**Density, lattice parameter b and volume per atom of crystals of space group Pm that contain tin**

The table lists density, lattice parameter b and volume per atom for 9 crystals of space group Pm that contain tin, calculated at the GFN1-xTB level with tblite. The mean atomic mass requires no calculation beyond the formula.

```
crystal    density (g/cm³)  b (Å)  volume per atom (Å³)  mean atomic mass (u)
SiGeSn2                5.0  4.332                  27.8                 84.53
Ge5Sn3                 5.5  4.271                  27.2                 89.91
SiSn                   4.7  4.196                  26.0                 73.40
SiGe5Sn2               5.1  4.192                  25.4                 78.58
Si5Sn3                 4.0  4.161                  25.5                 62.07
Si2Sn                  3.9  4.139                  24.6                 58.29
Si3Ge12Sn              4.6  4.100                  24.3                 67.16
Si4Ge11Sn              4.4  4.089                  24.1                 64.37
Si4GeSnN8              4.2  3.013                  11.7                 29.70
```

The lattice parameter b ranges from 3.013 Å for Si4GeSnN8 to 4.332 Å for SiGeSn2. Where the lattice parameter b is larger, the volume per atom is usually larger too. One departure: SiGe5Sn2 exceeds Si5Sn3 in lattice parameter b (4.192 Å against 4.161 Å), while its volume per atom of 25.4 Å³ is smaller than the 25.5 Å³ of Si5Sn3.